Here we compare 12 crystals of three elements. We calculate their band gap, mean nearest-neighbour distance and density with PBE+D3, using SIESTA 5.4.2. The formula fixes the mean atomic mass, so no calculation enters it.

| crystal | band gap (eV) | mean nearest-neighbour distance (Å) | density (g/cm³) | mean atomic mass (u) |
|---|---|---|---|---|
| In4SbAs3 (P-43m) | 0.0 | 2.70 | 5.427 | 101 |
| ZnCdSe2 (Pmc2_1) | 1.1 | 2.50 | 5.502 | 84 |
| CsCdCl3 (cubic perovskite) | 1.8 | 2.87 | 3.916 | 70 |
| CsGaS2 (C2/c) | 3.1 | 2.66 | 3.448 | 67 |
| Zn3HgS4 (Pm) | 1.3 | 2.37 | 5.126 | 66 |
| Ag3AsO3 (R3c) | 1.9 | 2.01 | 7.307 | 64 |
| Ga5AsP4 (I-4) | 1.4 | 2.40 | 4.239 | 55 |
| ZnCdP4 (F222) | 0.8 | 2.33 | 4.082 | 50 |
| MgCd2O3 (Cm) | 0.5 | 2.08 | 5.446 | 50 |
| Al3GaP4 (P-43m) | 1.6 | 2.38 | 2.738 | 34 |
| MgZnO2 (R3m) | 1.8 | 1.99 | 4.134 | 30 |
| LiH2N (Pccn) | 3.1 | 1.31 | 1.329 | 6 |

On the whole, the crystals with the higher mean atomic mass also have the larger mean nearest-neighbour distance. The tendency fails for Ag3AsO3 against Al3GaP4: the mean atomic mass of Ag3AsO3 is higher (64 u versus 34 u), and still its mean nearest-neighbour distance is smaller (2.01 Å versus 2.38 Å). The mean nearest-neighbour distance ranges from 1.31 Å for LiH2N to 2.87 Å for CsCdCl3. Measured band gaps are usually larger than those that PBE+D3 gives.